Calculations with GLLB-SC in GPAW 26.7.0 gave the effective hole mass and effective electron mass shown here for 14 crystals of three elements. The crystal structures were relaxed beforehand with r2SCAN. The mean atomic mass follows directly from the formula of each crystal and is not a result of the calculations.

| crystal | structure | hole mass (mₑ) | electron mass (mₑ) | mean atomic mass (u) |
|---|---|---|---|---|
| ZnCdTe2 | Cm | 0.242 | 0.09 | 108.2 |
| GaInP2 | P3m1 | 0.254 | 0.12 | 61.6 |
| CsGeBr3 | cubic perovskite | 0.086 | 0.15 | 89.1 |
| CsSnBr3 | cubic perovskite | 0.085 | 0.16 | 98.3 |
| Zn8Se3S5 | P3m1 | 0.459 | 0.17 | 57.5 |
| CdZnS2 | P3m1 | 0.527 | 0.19 | 60.5 |
| ZnGeN2 | Pna2_1 | 0.491 | 0.20 | 41.5 |
| Bi2Cl5F | I4/mmm | 0.168 | 0.22 | 76.8 |
| SrCa2N2 | P-3m1 | 1.886 | 0.30 | 39.2 |
| Si3SnO8 | C2/m | 1.515 | 0.43 | 27.6 |
| ZrSi7C8 | P3m1 | 0.422 | 0.45 | 24.0 |
| CsTlF3 | Fm-3m | 1.011 | 0.77 | 78.9 |
| TiRuO3 | R3c | 1.363 | 1.88 | 39.4 |
| TiSi3O8 | C2/m | 1.752 | 2.75 | 21.7 |

Where the mean atomic mass is higher, the effective electron mass is mostly smaller. Against the trend, CsTlF3, although its mean atomic mass (78.9 u) is higher than that of ZnGeN2 (41.5 u), has an effective electron mass of 0.77 mₑ, which is larger than the 0.20 mₑ of ZnGeN2. A further exception is Bi2Cl5F: its mean atomic mass is higher than that of Zn8Se3S5 (76.8 u against 57.5 u), yet its effective electron mass is larger (0.22 mₑ against 0.17 mₑ). Although SrCa2N2 and TiRuO3 are close in mean atomic mass, at 39.2 u and 39.4 u, they differ clearly in effective electron mass, at 0.30 mₑ and 1.88 mₑ. The effective electron mass is largest for TiSi3O8 (2.75 mₑ) and smallest for ZnCdTe2 (0.09 mₑ). Splitting the table into the 3 crystals that contain oxygen and the rest gives a mean effective electron mass of 1.69 mₑ for the first group and 0.26 mₑ for the second.